## Mean nearest-neighbour distance, maximum zone-centre phonon frequency without LO shift, Young's modulus and elastic constant C44 of crystals that contain bismuth

Here are the calculated mean nearest-neighbour distance, maximum zone-centre phonon frequency without LO shift, Young's modulus and elastic constant C44 of 13 crystals that contain bismuth. Method: PET-MAD-S 1.6, run in UPET 0.3.1.

```
crystal,mean nearest-neighbour distance (Å),"max. phonon at Γ, no LO shift (cm⁻¹)",Young's modulus (GPa),C44 (GPa)
HgPbBi2 (P3m1),2.940,122.03,18.70,3.3
CdBi2 (I4_122),3.002,118.52,28.51,16.8
BaLiBi (P-6m2),3.135,317.65,46.06,16.0
NaBiTeSe (R3m),3.040,152.20,46.72,18.0
ZnSiBi2 (R3m),2.687,329.05,51.17,19.1
Ag3Bi2PSe6 (P-3m1),2.831,251.85,58.00,20.5
AlInBiP (R3m),2.596,327.57,59.09,22.8
AlGa3Bi4 (P-43m),2.755,276.66,59.30,31.2
Al2GaBi3 (P3m1),2.756,302.37,60.95,20.4
Pt4Bi7Sb (R3),2.765,152.49,93.84,37.3
Y2PdPtBi2 (R3m),2.884,178.60,98.32,35.2
GaBiN2 (R-3m),2.270,535.33,137.75,69.2
Nb6BiSb (Pm-3),2.708,223.79,206.66,71.6
```

Of all crystals here, Nb6BiSb has the highest Young's modulus (206.66 GPa) and HgPbBi2 the lowest Young's modulus (18.70 GPa). Where the Young's modulus is higher, the elastic constant C44 is usually higher too. Al2GaBi3 is an exception. Its Young's modulus is higher than that of AlInBiP (60.95 GPa against 59.09 GPa), but its elastic constant C44 is lower (20.4 GPa against 22.8 GPa).